# Computed mean nearest-neighbour distance and effective hole mass for crystals that contain nitrogen

Listed are 7 crystals that contain nitrogen with their mean nearest-neighbour distance and effective hole mass, each calculated with r2SCAN+rVV10 in the unnamed plane-wave code.

| crystal | mean nearest-neighbour distance (Å) | hole mass (mₑ) |
|---|---|---|
| CaHfN2 (I4_1/amd) | 2.22 | 0.58 |
| Sc6GaN7 (C2/m) | 2.21 | 0.42 |
| HfCdN2 (I4_1/amd) | 2.21 | 0.58 |
| Sc5AlN6 (P-6m2) | 2.10 | 0.38 |
| AgPN2 (I-42d) | 1.83 | 1.28 |
| B6P5N (P-62m) | 1.72 | 0.24 |
| GaB2N3 (Fmm2) | 1.52 | 1.09 |

Across these crystals, the mean nearest-neighbour distance gives no clear indication of the effective hole mass. The effective hole mass ranges from 0.24 mₑ for B6P5N to 1.28 mₑ for AgPN2.